**Change in volume per atom and distance to the site's neighbours for a set of point defects in crystals that contain oxygen**

We calculate the change in volume per atom and distance to the site's neighbours of 10 point defects in crystals that contain oxygen with SevenNet-0, using SevenNet 0.13.0, and collect the values in the table below.

\begin{tabular}{lrrrr}
\hline
crystal & crystal structure & defect & change in volume (\%) & mean distance to neighbours (Å) \\
\hline
SrTiO3 & cubic perovskite & K-doped, cell of 35 atoms & 0.308 & 2.848 \\
CdO & rock salt & P-doped, cell of 32 atoms & 3.135 & 2.539 \\
MgZn3CdO5 & R3m & 5\% P & 2.491 & 2.347 \\
CeRuPO & P4/nmm & 12.5\% N & 0.128 & 2.309 \\
Ta2O5 & C2/c & Na-doped, cell of 28 atoms & 5.908 & 2.304 \\
WO3 & ReO3 type & F-doped, cell of 32 atoms & 0.516 & 2.028 \\
LaYGeO5 & Pc & F-doped, cell of 32 atoms & 0.624 & 1.842 \\
SiO2 & C2 & 25\% Ga & 9.133 & 1.841 \\
Si2GeO6 & C2 & Ga-doped, cell of 36 atoms & 1.444 & 1.835 \\
CaMoO4 & I4\_1/a & 6.25\% N & 0.812 & 1.764 \\
\hline
\end{tabular}

K-doped SrTiO3 has the largest distance to the site's neighbours in the table, 2.848 Å, and CaMoO4 with 6.25% N has the smallest, 1.764 Å. We find no clear connection between the change in volume per atom and the distance to the site's neighbours of these crystals.